## Crystals of space group I4/mmm that contain phosphorus and their calculated formation energy, volume per atom, longitudinal speed of sound and transverse speed of sound

All formation energy, volume per atom, longitudinal speed of sound and transverse speed of sound values for the 8 crystals of space group I4/mmm that contain phosphorus below were calculated in MACE 0.3.16 at the MACE-MPA-0 level.

| crystal | formation energy (eV/atom) | volume per atom (Å³) | longitudinal speed of sound (km/s) | transverse speed of sound (km/s) |
|---|---|---|---|---|
| NbP2 | −0.5811 | 14.29 | 7.71 | 4.086 |
| GaNi7P2 | −0.4528 | 11.81 | 6.05 | 3.081 |
| LaY3P4 | −1.6007 | 24.04 | 5.90 | 3.520 |
| BaBe2P2 | −0.7016 | 18.54 | 5.51 | 3.094 |
| BaPd2P2 | −0.7601 | 19.31 | 4.49 | 2.191 |
| CsV2P2 | −0.5391 | 22.42 | 4.29 | 2.441 |
| La2P | −0.9766 | 26.80 | 4.15 | 2.337 |
| CsTi2P2 | −0.8045 | 25.97 | 3.86 | 2.155 |

The longitudinal speed of sound is highest for NbP2, at 7.71 km/s, and lowest for CsTi2P2, at 3.86 km/s. The longitudinal speed of sound and the transverse speed of sound tend to rise together: where the longitudinal speed of sound is higher, the transverse speed of sound is mostly higher too. The tendency does not hold for every pair. GaNi7P2 has the higher longitudinal speed of sound (6.05 km/s against 5.90 km/s for LaY3P4), yet its transverse speed of sound of 3.081 km/s is lower than that of LaY3P4, at 3.520 km/s.